Films that contain carbon and their calculated density of states near the Fermi level and mean nearest-neighbour distance

The following table holds calculated values. It gives the density of states near the Fermi level and mean nearest-neighbour distance for 11 films that contain carbon. The calculations used PBEsol in VASP.

| crystal | crystal structure | film | DOS within 0.2 eV of the Fermi level (states/eV per atom) | mean nearest-neighbour distance (Å) |
|---|---|---|---|---|
| TiC(001) | rock salt | 17.2 Å | 0.1 | 2.12 |
| ZrC(001) | – | 9 Å, Zr at the surface | 0.2 | 2.29 |
| Hf2CN(110) | P4/mmm | 9.1 Å | 0.2 | 2.20 |
| TiTaC2(110) | P4/mmm | 8.8 Å | 0.2 | 2.12 |
| HfTaC2(11-20) | R-3m | 8.0 Å | 0.3 | 2.16 |
| HfC(110) | rock salt | 9.8 Å | 0.3 | 2.21 |
| Ge4SnC(11-20) | P3m1 | 7.7 Å | 0.3 | 2.26 |
| Ti5VC6(010) | C2/m | 4.5 Å | 0.5 | 2.08 |
| TiVCN(110) | P4/mmm | 4.1 Å | 0.5 | 1.99 |
| Zr2InC(11-20) | P6_3/mmc | 5.0 Å | 0.8 | 2.41 |
| HfTiC(11-20) | R3m | 4.8 Å | 1.1 | 2.07 |

No crystal in the table has a mean nearest-neighbour distance above that of Zr2InC(11-20), which is 2.41 Å. None has a mean nearest-neighbour distance below that of TiVCN(110), which is 1.99 Å. No clear link between the mean nearest-neighbour distance and the density of states near the Fermi level appears in this table. In mean nearest-neighbour distance, Ti5VC6(010) and HfTiC(11-20) hardly differ (2.08 Å and 2.07 Å). In density of states near the Fermi level they differ clearly (0.5 states/eV per atom and 1.1 states/eV per atom).